# Table of maximum zone-centre phonon frequency without LO shift, minimum optical phonon frequency and volume per atom for crystals of space group P-4m2

Using SevenNet with SevenNet-0, we calculated the maximum zone-centre phonon frequency without LO shift, minimum optical phonon frequency and volume per atom of 15 crystals of space group P-4m2. The table summarises these values.

```
crystal,"max. phonon at Γ, no LO shift (cm⁻¹)",min. optical phonon at Γ (cm⁻¹),volume per atom (Å³)
RbVCuN2,376.23,-139,16.15
Rb3K3Ag2O2,254.92,35,33.22
Na2CdFeAs2,174.86,42,21.67
NbBiO4,598.01,-165,12.85
NiPd2IrGe2,231.67,41,14.92
KNbCuN2,401.23,-52,17.32
Fe2Co3Au3,203.79,41,13.98
Si2SnCO8,1175.30,-168,17.53
LuTaSe4,224.99,45,23.31
HfTi3S8,320.81,-30,18.40
Fe2Co3Ni3,249.33,111,11.11
LuTaS4,374.27,76,19.99
TaAlO4,732.48,-87,9.97
LaNbO4,631.39,-186,12.58
HfSiSe4,283.44,40,22.55
```

There is a general tendency for the maximum zone-centre phonon frequency without LO shift to be lower in crystals whose minimum optical phonon frequency is higher. Not every pair follows this. Although LuTaS4 has a higher minimum optical phonon frequency than NiPd2IrGe2 (76 cm⁻¹ against 41 cm⁻¹), its maximum zone-centre phonon frequency without LO shift is higher (374.27 cm⁻¹ against 231.67 cm⁻¹). A similar case involves Fe2Co3Ni3 and Na2CdFeAs2. Comparing the two, Fe2Co3Ni3 has the higher minimum optical phonon frequency at 111 cm⁻¹, whereas Na2CdFeAs2 has 42 cm⁻¹. Even so, the maximum zone-centre phonon frequency without LO shift of Fe2Co3Ni3 is higher than that of Na2CdFeAs2, 249.33 cm⁻¹ against 174.86 cm⁻¹. When reading the phonon table, keep in mind that a negative frequency is the usual way of writing an imaginary one. An imaginary frequency indicates that the structure, in this form, is not stable. It is worth remembering that not all crystals considered here are known to be makeable. Calculations of this kind cannot settle that, and some exist only on paper.